This table gives calculated band gaps for 6 crystals of space group I-4 that contain tellurium. The method is PBEsol0, and the calculations were done in VASP. Before these calculations, the structures had been relaxed with PBE. The mean atomic mass comes from the formula alone, not from the calculations.

```
crystal    mean atomic mass (u)  band gap (eV)
In2CdTe4                    122            2.0
ZnIn2Te4                    115            2.1
ZnGaInTe4                   109            2.1
Ga2CdTe4                    109            2.3
ZnGa2Te4                    102            2.3
Al2CdTe4                     97            2.9
```

- Among these crystals, Al2CdTe4 has the largest band gap (2.9 eV) and In2CdTe4 the smallest band gap (2.0 eV).
- Crystals with a higher mean atomic mass tend to have a smaller band gap.
- Of the crystals listed, 3 contain indium. Their mean band gap is 2.1 eV, while the remaining crystals average 2.5 eV.